Here we compare 8 crystals that contain aluminium in terms of their Fermi velocity and density of states near the Fermi level. The values were computed with PBEsol, using FLEUR. All structures were first relaxed with r2SCAN and then used as they were. Unlike the other columns, the mean atomic mass is not calculated but read off from the formula.

| crystal | structure | mean atomic mass (u) | mean Fermi velocity (×10⁵ m/s) | DOS within 0.2 eV of the Fermi level (states/eV per atom) |
|---|---|---|---|---|
| Al3Cu | P4/mmm | 36.1 | 10.3 | 0.294 |
| Al2CuRh | P4/mmm | 55.1 | 7.1 | 0.297 |
| LaAl2 | P6/mmm | 64.3 | 4.6 | 0.580 |
| BaAlGe | P-6m2 | 79.0 | 4.5 | 0.557 |
| AlBSbAs | R3m | 58.6 | 4.0 | 0.185 |
| AlAuSe2 | P-3m1 | 95.5 | 3.4 | 0.332 |
| La3Al | Cu3Au type | 110.9 | 3.1 | 1.387 |
| AlRu2W | Heusler | 103.2 | 2.4 | 1.172 |

In this set, no crystal exceeds La3Al in density of states near the Fermi level (1.387 states/eV per atom), and none falls below AlBSbAs (0.185 states/eV per atom). There is a general tendency for the mean atomic mass to be higher where the density of states near the Fermi level is higher. A counterexample is provided by LaAl2 and AlAuSe2. With a density of states near the Fermi level of 0.580 states/eV per atom, LaAl2 lies above AlAuSe2 at 0.332 states/eV per atom, but its mean atomic mass, at 64.3 u, is lower than the 95.5 u found for AlAuSe2.